For 9 point defects in crystals that contain titanium, the gap between filled and empty levels and maximum atomic spin moment were calculated with PW91. The calculations were run in SIESTA 5.4.2, and the results are collected in the table. The calculations were done on structures that had previously been relaxed with PBEsol.

\begin{tabular}{lrrrr}
\hline
crystal & crystal structure & defect & gap between filled and empty levels (eV) & max. spin moment of an atom (μB) \\
\hline
HfTiO4 & P2\_1 & 12.5\% Nb & 0.00 & 0.177 \\
TiCoAs & half-Heusler & Ti vacancy, cell of 23 atoms & 0.00 & 0.540 \\
Zr3Ti2Pb5O15 & Cm & Al-doped, cell of 25 atoms & 0.60 & 0.620 \\
TiO2 & Pbcn & Ti vacancy, cell of 23 atoms & 0.00 & 0.641 \\
ZrHfTi2O8 & I-4m2 & Ti vacancy (site 2 of 2), cell of 35 atoms & 0.26 & 0.724 \\
TiSi3O8 & Immm & N-doped, cell of 36 atoms & 0.87 & 0.760 \\
HfTiPb2O6 & P4mm & Ti vacancy, cell of 39 atoms & 0.22 & 0.868 \\
Ti3VO8 & Cm & V interstitial, cell of 37 atoms & 0.04 & 2.123 \\
Ti2CoNiO6 & R3 & Co-on-Ti antisite (site 1 of 2), cell of 40 atoms & 0.00 & 2.607 \\
\hline
\end{tabular}

The gap between filled and empty levels cannot be told from the maximum atomic spin moment here, since no clear relation between the two is found.